Lattice parameter a and Fermi velocity for a set of crystals with the rock-salt structure

Using r2SCAN+D3(BJ)-ATM in the unnamed code, we obtained the lattice parameter a and Fermi velocity of 6 crystals with the rock-salt structure. The table shows them.

| crystal | a (Å) | mean Fermi velocity (×10⁵ m/s) |
|---|---|---|
| TaC | 4.454 | 10.0 |
| HgSe | 5.712 | 6.3 |
| InSe | 5.834 | 8.7 |
| SiSn | 5.590 | 13.0 |
| HfN | 4.517 | 11.2 |
| TiN | 4.223 | 7.4 |

In this table, lattice parameter a and Fermi velocity show no clear relation.